Table of maximum shift of a host atom and outward shift of the neighbours for point defects in crystals that contain tantalum

We calculated the maximum shift of a host atom and outward shift of the neighbours of 9 point defects in crystals that contain tantalum with PBE in the unnamed plane-wave code. The table collects the results.

```
crystal    crystal structure                                               defect  max. shift of a host atom (Å)  mean outward shift of neighbours (Å)
TaV2             cubic Laves                          V vacancy, cell of 23 atoms                           0.16                                −0.142
TaAsBr                     –                  Br vacancy, sheet, cell of 35 atoms                           1.15                                 0.805
Na2TaNbO6                 R3                         Nb vacancy, cell of 39 atoms                           0.30                                 0.216
Ta4As3P                   C2           Ta vacancy (site 2 of 3), cell of 31 atoms                           0.13                                −0.061
TaSiC2                P6_3mc                  Si-on-Ta antisite, cell of 32 atoms                           0.22                                −0.168
TaNb2P3                P-6m2  P vacancy (next to 3 Nb and 3 Ta), cell of 23 atoms                           0.05                                 0.011
TaSi5C6                 P3m1                  Si-on-Ta antisite, cell of 48 atoms                           0.22                                −0.158
TaNbW2S8                   –                   W vacancy, sheet, cell of 35 atoms                           0.25                                 0.112
TaNbP2O10               P4mm                   Ta-on-P antisite, cell of 28 atoms                           0.33                                 0.282
```

The Br vacancy in TaAsBr has the largest outward shift of the neighbours in the table (0.805 Å), and the Si-on-Ta antisite in TaSiC2 has the smallest outward shift of the neighbours (−0.168 Å). As a tendency, a larger outward shift of the neighbours is found together with a larger maximum shift of a host atom. One exception is the Si-on-Ta antisite in TaSiC2, whose maximum shift of a host atom (0.22 Å) is larger than that of the P vacancy in TaNb2P3 (0.05 Å) while its outward shift of the neighbours (−0.168 Å) is smaller than that of the P vacancy in TaNb2P3 (0.011 Å).